### Table of crystals that contain chlorine with their maximum atomic spin moment, band gap, formation energy and volume per atom

The table below lists the maximum atomic spin moment, band gap, formation energy and volume per atom of 7 crystals that contain chlorine, all calculated with PBE+D3(BJ) in VASP 6.6.1.

<table>
<tr><th>crystal</th><th>max. spin moment of an atom (μB)</th><th>band gap (eV)</th><th>formation energy (eV/atom)</th><th>volume per atom (Å³)</th></tr>
<tr><td>VClO (Pmmn)</td><td>1.877</td><td>0.0</td><td>−1.82</td><td>16.1</td></tr>
<tr><td>VSbAs2Cl2 (P-6m2)</td><td>0.727</td><td>0.0</td><td>−0.24</td><td>22.8</td></tr>
<tr><td>TaFeP2Cl2 (P-6m2)</td><td>0.662</td><td>0.0</td><td>−0.42</td><td>16.5</td></tr>
<tr><td>CuCl2 (R-3m)</td><td>0.511</td><td>0.0</td><td>−0.50</td><td>19.6</td></tr>
<tr><td>ZrTiBr3Cl3 (P31m)</td><td>0.322</td><td>0.0</td><td>−1.67</td><td>27.4</td></tr>
<tr><td>Ti2I3Cl3 (Pm)</td><td>0.119</td><td>0.0</td><td>−1.40</td><td>29.5</td></tr>
<tr><td>Ti2I2BrCl3 (Pm)</td><td>0.067</td><td>0.0</td><td>−1.45</td><td>28.6</td></tr>
</table>

The volume per atom ranges from 16.1 Å³ for VClO up to 29.5 Å³ for Ti2I3Cl3. Broadly, the crystals with a larger maximum atomic spin moment are the ones with a smaller volume per atom, though there are exceptions. It doesn't hold for VSbAs2Cl2 and TaFeP2Cl2. With 0.727 μB against 0.662 μB, VSbAs2Cl2 has the larger maximum atomic spin moment of the two, yet its volume per atom (22.8 Å³) is larger than that of TaFeP2Cl2 (16.5 Å³).